### Calculated ionisation energy, electron affinity and band gap of films with (110) faces

This page gathers ionisation energy, electron affinity and band gap for 9 films with (110) faces. None of these numbers are measured. They come from LDA calculations run in CP2K. We did not relax the structures with the same method. They had already been relaxed with PBEsol.

```
crystal,crystal structure,film,ionisation energy (eV),electron affinity (eV),band gap (eV)
LaSO(110),Cmce,5.4 Å,4.0,2.1,1.93
La2YCu3O6(110),C2/m,3.6 Å,4.4,2.7,1.79
Sc2InN3(110),I4/mmm,4.5 Å,4.4,3.4,1.00
ScN(110),rock salt,9.5 Å,3.7,3.4,0.30
SiGe(110),zinc blende,"21.5 Å, H-capped",4.2,3.5,0.75
ZnS(110),zinc blende,5.7 Å,6.0,3.8,2.25
AlGaInSb2P(110),C222_1,11.5 Å,4.6,3.9,0.70
InCuSe2(110),I-42d,6.1 Å,5.3,4.7,0.64
CdF2(110),fluorite,21.0 Å,7.8,5.2,2.54
```

The largest electron affinity in the table belongs to CdF2(110) (5.2 eV). The smallest electron affinity belongs to LaSO(110) (2.1 eV). On the whole, a larger electron affinity goes with a higher ionisation energy in this table. Expect some exceptions. An example that breaks the pattern: ScN(110) (electron affinity 3.4 eV, ionisation energy 3.7 eV) and La2YCu3O6(110) (electron affinity 2.7 eV, ionisation energy 4.4 eV). Although the electron affinity of ScN(110) is larger, its ionisation energy is lower.